## Gap between filled and empty levels and maximum atomic spin moment computed for point defects in crystals that contain titanium

Listed below are 10 point defects in crystals that contain titanium with their gap between filled and empty levels and maximum atomic spin moment, as calculated with LDA in CP2K 2026.2. The crystal structures had been relaxed beforehand with PBE.

| crystal | crystal structure | defect | gap between filled and empty levels (eV) | max. spin moment of an atom (μB) |
|---|---|---|---|---|
| TiO2 | Pnnm | 12.5% H, −1.5% biaxial strain in the (100) plane | 0.00 | 0.4 |
| MgTi2MnO6 | R3 | Ti-on-Mn antisite, cell of 40 atoms | 0.00 | 4.6 |
| Ti4Bi2O11 | C2/m | Si-doped, cell of 34 atoms | 0.63 | 0.7 |
| TiSi2O6 | C2 | F-doped, cell of 36 atoms | 0.31 | 1.0 |
| TiSi2SnO8 | Immm | B-doped, cell of 36 atoms | 0.09 | 0.7 |
| Ti3VO8 | Pm | O vacancy (site 6 of 8), cell of 23 atoms | 0.00 | 1.3 |
| Mg2TiGeO6 | R3 | Mg-on-Ge antisite, cell of 40 atoms | 0.02 | 0.3 |
| TiGeO4 | Cmmm | Ge vacancy, cell of 23 atoms | 0.10 | 1.0 |
| PbTiO3 | I4/m | 12.5% V | 0.28 | 0.9 |
| TiMnO3 | R-3 | Mn-on-Ti antisite, cell of 40 atoms | 0.70 | 4.6 |

Between the gap between filled and empty levels and the maximum atomic spin moment, the table revealed no consistent tendency.